## The formation energy and elastic constant C13 of crystals of space group P4/mmm that contain antimony

We calculated the formation energy and elastic constant C13 for 8 crystals of space group P4/mmm that contain antimony with PET-MAD-S 1.6 in UPET 0.3.1, and the results are listed below.

<table>
<tr><th>crystal</th><th>formation energy (eV/atom)</th><th>C13 (GPa)</th></tr>
<tr><td>Ba2SbI</td><td>-1.68</td><td>6.67</td></tr>
<tr><td>Cs2AuSbCl6</td><td>-1.37</td><td>11.40</td></tr>
<tr><td>Pb2SbI</td><td>-0.21</td><td>12.56</td></tr>
<tr><td>Cd2SbI</td><td>-0.22</td><td>18.21</td></tr>
<tr><td>Pb2SbBr</td><td>-0.33</td><td>20.45</td></tr>
<tr><td>Sc2AlGaSb4</td><td>-0.46</td><td>31.24</td></tr>
<tr><td>Al2SbP</td><td>-0.01</td><td>40.05</td></tr>
<tr><td>LiCu4Sb2P</td><td>-0.03</td><td>43.80</td></tr>
</table>

There is a tendency here: a higher formation energy usually goes along with a higher elastic constant C13. Here is one case that does not fit: the formation energy is -0.21 eV/atom for Pb2SbI and -0.46 eV/atom for Sc2AlGaSb4, while the elastic constant C13 is 12.56 GPa for Pb2SbI and 31.24 GPa for Sc2AlGaSb4, so Pb2SbI has the lower elastic constant C13 of the two. Of all the crystals in the table, Al2SbP has the highest formation energy, -0.01 eV/atom, and Ba2SbI has the lowest, -1.68 eV/atom.